Below are 6 crystals that contain selenium with their static permittivity, linear thermal expansion coefficient at 300 K and electronic permittivity. Every value comes from an LDA calculation in VASP 6.6.1.

```
crystal    structure  static relative permittivity  linear thermal expansion at 300 K (×10⁻⁶/K)  electronic relative permittivity
BeSe     zinc blende                             8                                         6.51                               6.1
ZnBeSe2        P-4m2                             9                                         6.98                               6.7
ZnSe        wurtzite                            10                                         6.51                               7.3
SrSe       rock salt                            11                                        13.33                               5.6
CaSe       rock salt                            12                                        13.61                               6.0
BaSe       rock salt                            13                                        12.60                               5.7
```

In general, the linear thermal expansion coefficient at 300 K is larger where the static permittivity is higher, though not in every case. Compare ZnSe with ZnBeSe2: a higher static permittivity for ZnSe (10 against 9) comes with a smaller linear thermal expansion coefficient at 300 K (6.51 ×10⁻⁶/K against 6.98 ×10⁻⁶/K). Changing one element down its group gives the series CaSe 13.61 ×10⁻⁶/K, SrSe 13.33 ×10⁻⁶/K, BaSe 12.60 ×10⁻⁶/K, in which the linear thermal expansion coefficient at 300 K falls at each step.